# Crystals of space group P6_3mc: densities of states near the Fermi level

I calculated the densities of states near the Fermi level of 10 crystals of space group P6_3mc with r2SCAN, using VASP 6.6.1, and the table lists the results. Before these calculations I relaxed the crystal structures with a different method, PBE. Mean atomic masses are taken from the formula of each crystal. They are not calculated results.

```
crystal  mean atomic mass (u)  DOS within 0.2 eV of the Fermi level (states/eV per atom)
MoSiC2                  37.01                                                      0.407
NbTlGe2                110.64                                                      0.462
WSiC2                   58.99                                                      0.335
NbSiC2                  36.25                                                      0.395
TaC                     96.48                                                      0.343
VSiC2                   25.76                                                      0.482
YAuSn                  134.86                                                      0.116
ScGaAu                 103.88                                                      0.586
TaSiC2                  58.26                                                      0.325
NbTlSn2                133.68                                                      0.506
```

Sorting the crystals by density of states near the Fermi level brings no clear order into their mean atomic mass. Of the crystals listed, ScGaAu has the highest density of states near the Fermi level, 0.586 states/eV per atom, and YAuSn the lowest, 0.116 states/eV per atom.